**Minimum direct gap and electron affinity in films with (110) faces**

The minimum direct gap and electron affinity shown here were calculated for 12 films with (110) faces with VASP at the r2SCAN+rVV10 level. The crystal structures had been relaxed with PBEsol before these calculations.

```
crystal        crystal structure                     film  minimum direct gap (eV)  electron affinity (eV)
TiO2(110)                 rutile                   13.0 Å                     2.47                     5.3
InSb(110)            zinc blende                   11.5 Å                     0.94                     3.9
Be3Te2Se(110)                  –  12 Å, Se at the surface                     2.44                     3.4
In5As2P3(110)                  –  10 Å, As at the surface                     1.33                     4.0
BaTe(110)                      –  10 Å, Ba at the surface                     2.05                     2.4
AlSb(110)            zinc blende                   17.4 Å                     1.46                     4.2
CsCl(110)              rock salt                    9.8 Å                     4.99                     0.8
SnSe2(110)                 I-42d                    8.2 Å                     1.45                     4.8
BeTe(110)                      –  12 Å, Te at the surface                     2.52                     3.5
RbH(110)               rock salt                    6.3 Å                     2.73                     0.7
MgO(110)               rock salt                   17.9 Å                     2.64                     2.2
Hg2TeSe(110)              Pmc2_1                    7.8 Å                     0.84                     4.4
```

Crystals with larger minimum direct gaps mostly have smaller electron affinities. TiO2(110) and InSb(110) go against this. TiO2(110) has the larger minimum direct gap (2.47 eV against 0.94 eV), yet its electron affinity, 5.3 eV, is larger than that of InSb(110), 3.9 eV. At 4.99 eV, the minimum direct gap of CsCl(110) is the largest in the table. At 0.84 eV, that of Hg2TeSe(110) is the smallest.